## The calculated change in volume per atom, substitution energy and distance to the site's neighbours of a set of mercury-doped crystals

Here are 18 mercury-doped crystals, each with its change in volume per atom, substitution energy and distance to the site's neighbours as calculated using MACE-MPA-0 in MACE.

```
crystal         crystal structure                      defect  change in volume (%)  substitution energy (eV)  mean distance to neighbours (Å)
AlGa2In3N6                     Cm  Hg-doped, cell of 36 atoms                  2.87                      3.87                             2.29
GaAlN2                     Pmc2_1  Hg-doped, cell of 32 atoms                  2.07                      4.65                             2.23
Al5Mo                        R-3c  Hg-doped, cell of 48 atoms                  0.90                      1.23                             2.84
Mg2InPN4                   Pmn2_1  Hg-doped, cell of 64 atoms                  0.43                      2.29                             2.33
ScGaCu2O4                   P-3m1  Hg-doped, cell of 32 atoms                  4.62                      4.33                             2.34
Sc3InN4                      Cmmm  Hg-doped, cell of 32 atoms                  0.91                      2.45                             2.40
AlAgSe2                     I-42d  Hg-doped, cell of 32 atoms                  2.42                      1.93                             2.68
Sc3Ga2InN6                     Cm  Hg-doped, cell of 48 atoms                  0.62                      2.11                             2.42
YZn                     CsCl type  Hg-doped, cell of 32 atoms                  0.89                     -0.25                             3.17
Ga2InN3                      P3m1  Hg-doped, cell of 24 atoms                  0.89                      3.01                             2.24
Ba3Na2SrLi2H12              P-4m2  Hg-doped, cell of 40 atoms                  3.21                      3.22                             2.03
BN                    zinc blende  Hg-doped, cell of 54 atoms                  4.08                     11.84                             1.92
In2AsN                        R3m  Hg-doped, cell of 28 atoms                  0.51                      1.31                             2.52
GaInP2                        R3m  Hg-doped, cell of 32 atoms                 -0.40                      0.73                             2.54
Cu3AsSe4                    I-42m  Hg-doped, cell of 32 atoms                  3.05                      0.27                             2.67
Ga3AlAs4                     P3m1  Hg-doped, cell of 32 atoms                  1.84                      1.65                             2.63
LaAlO3                       R-3c  Hg-doped, cell of 70 atoms                  3.22                      9.70                             2.22
Mg2Al5                     I4/mmm  Hg-doped, cell of 35 atoms                  0.20                      0.15                             3.01
```

Hg-doped ScGaCu2O4 has the largest change in volume per atom in the table, 4.62 %, and Hg-doped GaInP2 the smallest change in volume per atom, -0.40 %. Where the substitution energy is higher, the change in volume per atom is usually larger as well. The comparison of Hg-doped Ga2InN3 with Hg-doped Cu3AsSe4 goes against the trend. With 3.01 eV to 0.27 eV, Hg-doped Ga2InN3 has the higher substitution energy, but with 0.89 % to 3.05 %, its change in volume per atom is the smaller of the two. A mean change in volume per atom of 0.83 % for the 7 crystals that contain indium compares with 2.41 % for all the others. Each defect carries no charge, and its energy assumes that atoms are exchanged with the pure elements.